**Calculated densities of states near the Fermi level of crystals that contain niobium**

The table covers 10 crystals that contain niobium. Its columns give the densities of states near the Fermi level, as calculated with PW91 in VASP 6.6.1. The crystal structures had been relaxed with PBE before these calculations. The mean atomic mass comes from the formula alone, not from the calculations.

```
crystal,structure,DOS within 0.2 eV of the Fermi level (states/eV per atom),mean atomic mass (u)
NbWO4,Cmmm,0.517,56.8
TaNbS5,Amm2,0.583,62.0
NbSiO4,Cmmm,0.209,30.8
NbAu7,Im-3m,1.437,184.0
SrCaNb2O6,P4/mmm,0.258,41.0
ZrNbSiB,R3m,0.381,55.8
TiNbSi2Ge2,F222,0.297,57.0
Ta4NbC5,R-3m,0.354,87.7
TaNbO4,Cmmm,0.502,56.3
Sr2NbSnO6,P4/mmm,0.278,48.3
```

NbAu7 has the highest density of states near the Fermi level in the table (1.437 states/eV per atom). The lowest belongs to NbSiO4 (0.209 states/eV per atom). Most crystals with a higher density of states near the Fermi level also show a higher mean atomic mass.

NbWO4 and Ta4NbC5 are an exception. NbWO4 has the higher density of states near the Fermi level (0.517 states/eV per atom against 0.354 states/eV per atom). Yet its mean atomic mass is lower, at 56.8 u against 87.7 u. ZrNbSiB is another exception. Its density of states near the Fermi level of 0.381 states/eV per atom is higher than that of TiNbSi2Ge2 (0.297 states/eV per atom), yet its mean atomic mass of 55.8 u is lower than the 57.0 u of TiNbSi2Ge2.